## Calculated band gaps of crystals of space group Pm

For 9 crystals of space group Pm I calculated the band gaps with G0W0@PBEsol, using VASP, and the following table sets out the results. Before these calculations, the structures had been relaxed with another method, namely rev-vdW-DF2. The mean atomic mass in the table is not a result of the calculations. It follows directly from the formula.

| crystal | band gap (eV) | mean atomic mass (u) |
|---|---|---|
| Ge2Sn2Se3S | 0.81 | 81.46 |
| Ge4TeSe2S | 0.84 | 76.02 |
| WMo3Te4S4 | 0.88 | 92.53 |
| Ge4TeSeS2 | 0.92 | 70.15 |
| WMo3Te6S2 | 0.93 | 108.45 |
| WMo3Te2S6 | 1.12 | 76.60 |
| Ge3SnS4 | 1.25 | 58.10 |
| Mg2CdSnO4 | 1.50 | 42.97 |
| AlB3N4 | 4.23 | 14.43 |

Of the crystals in the table, AlB3N4 has the largest band gap (4.23 eV) and Ge2Sn2Se3S the smallest (0.81 eV). On the whole, crystals with a larger band gap have a lower mean atomic mass, though the rule is not strict. I would point to WMo3Te6S2 and Ge4TeSe2S as a case that goes against this. Although WMo3Te6S2 has the larger band gap (0.93 eV, compared with 0.84 eV), its mean atomic mass (108.45 u) is higher than that of Ge4TeSe2S (76.02 u). Here is another case that does not fit. Compared with Ge4TeSeS2, WMo3Te2S6 has the larger band gap, 1.12 eV against 0.92 eV, and still its mean atomic mass is higher: 76.60 u as opposed to 70.15 u. I would single out Ge4TeSeS2 and WMo3Te6S2: close in band gap (0.92 eV, 0.93 eV), clearly apart in mean atomic mass (70.15 u, 108.45 u).